### Change in volume per atom and distance to the site's neighbours for a set of point defects in crystals that contain carbon

Calculations with PBE in GPAW have given us the change in volume per atom and distance to the site's neighbours of 17 point defects in crystals that contain carbon, which are set out in the table below.

| crystal | crystal structure | defect | change in volume (%) | mean distance to neighbours (Å) |
|---|---|---|---|---|
| TiC | zinc blende | 25% N | -2.545 | 2.0073 |
| SrC2 | I4/mmm | La-doped, cell of 24 atoms | -2.309 | 2.8540 |
| Ti2AlC | P6_3/mmc | Si-doped, cell of 32 atoms | -1.016 | 2.9468 |
| Al4C3 | R-3m | Si-doped, cell of 28 atoms | -0.495 | 1.8339 |
| Al2Mo4CN | P-3m1 | 25% Zn | -0.386 | 2.8789 |
| Si6GeC5 | P31m | N-doped, cell of 36 atoms | -0.374 | 1.9214 |
| Si7GeC8 | P3m1 | 4.76% P | -0.367 | 1.8398 |
| Ti2NbCN2 | P-3m1 | 25% Ta | 0.109 | 2.1721 |
| Si2GeC | P-4m2 | As-doped, cell of 32 atoms | 0.180 | 2.3584 |
| SiC | P6_3mc | Sb-doped, +1.2% biaxial strain in the (0001) plane, cell of 32 atoms | 0.979 | 2.0739 |
| Si4Ge3C | P-43m | 25% Al | 1.484 | 2.0580 |
| Si7GeC6 | Cm | 14.3% Al | 2.250 | 2.0581 |
| W2C | P-31m | S-doped, cell of 27 atoms | 3.175 | 2.3376 |
| MoSi2C3 | P3m1 | 12.5% Sb | 3.315 | 2.0951 |
| Nb2C | CdI2 type | 25% S | 5.554 | 2.3377 |
| Al2CO | Ima2 | Se-doped, cell of 32 atoms | 5.600 | 2.3580 |
| Ge5C | P-62m | 25% As | 6.834 | 2.0215 |

Among these crystals, Ge5C with 25% As has the largest change in volume per atom, at 6.834 %, while TiC with 25% N has the smallest, at -2.545 %. Knowing the distance to the site's neighbours of a crystal in this table tells us little about its change in volume per atom.